## Calculated band gap and electron affinity of films that contain aluminium

For 10 films that contain aluminium, the table reports the band gap and electron affinity. All entries come from r2SCAN calculations that we run in GPAW. The crystal structures come from a prior relaxation with PBEsol.

```
crystal,crystal structure,film,band gap (eV),electron affinity (eV)
Al2GaAs3(010),Imm2,18.1 Å,1.258,4.19
AlAs(110),zinc blende,16.1 Å,1.314,4.32
Al2GaP3(010),Imm2,11.6 Å,1.548,4.28
GaAlAs2(11-20),P3m1,10.0 Å,1.634,3.93
Al2GaIn2P5(010),Cm,7.9 Å,1.675,4.08
AlGa2As2P(100),I-4m2,4.0 Å,2.011,3.68
AlP(10-10),wurtzite,13.4 Å,2.081,3.88
AlGaInP3(11-20),P3m1,4.0 Å,2.276,3.67
Al2GaInP4(010),Cm,3.9 Å,2.344,3.67
LiAlH4(110),P-43m,11.3 Å,4.338,3.12
```

A larger band gap mostly goes with a smaller electron affinity in this set. The trend does not hold for AlAs(110) and Al2GaAs3(010). Although the band gap of AlAs(110) is larger (1.314 eV against 1.258 eV), its electron affinity is larger (4.32 eV against 4.19 eV). The largest electron affinity belongs to AlAs(110) (4.32 eV) and the smallest electron affinity to LiAlH4(110) (3.12 eV).